Calculated basal-plane Drude plasma energy, lattice parameter c and volume per atom of crystals of space group P-6 that contain nitrogen

Calculated values (r2SCAN, the unnamed code) of the basal-plane Drude plasma energy, lattice parameter c and volume per atom are tabulated for 8 crystals of space group P-6 that contain nitrogen. Mean atomic masses are taken from the formulas, not from the calculations. Calculations like these leave open whether all of the crystals can be made, and some of them exist only on paper.

| crystal | basal-plane Drude plasma energy (eV) | c (Å) | volume per atom (Å³) | mean atomic mass (u) |
|---|---|---|---|---|
| TiTaVN3 | 2.69 | 2.819 | 10.388 | 53.6 |
| ZrTaVN3 | 2.92 | 2.863 | 11.046 | 60.9 |
| TaNbVN3 | 2.78 | 2.825 | 10.653 | 61.1 |
| HfTaVN3 | 2.89 | 2.865 | 10.976 | 75.4 |
| Ta2VN3 | 2.81 | 2.836 | 10.665 | 75.8 |
| Ta2NbN3 | 3.23 | 2.913 | 11.410 | 82.8 |
| Ta2MoN3 | 4.16 | 2.898 | 11.212 | 83.3 |
| Ta2WN3 | 4.42 | 2.899 | 11.188 | 98.0 |

The basal-plane Drude plasma energy of Ta2WN3, 4.42 eV, is the highest basal-plane Drude plasma energy in the table. At the other end stands TiTaVN3 with 2.69 eV. Where the basal-plane Drude plasma energy is higher, the lattice parameter c is mostly larger too. An exception is ZrTaVN3: its basal-plane Drude plasma energy is higher than that of HfTaVN3 (2.92 eV against 2.89 eV), yet its lattice parameter c is smaller (2.863 Å against 2.865 Å). Averaged over the 5 crystals that contain vanadium, the basal-plane Drude plasma energy is 2.82 eV. Over the remaining crystals it is 3.94 eV. In the series TiTaVN3 2.69 eV, ZrTaVN3 2.92 eV, HfTaVN3 2.89 eV, one element is replaced by the next one down its group, but the basal-plane Drude plasma energy does not change in one direction throughout.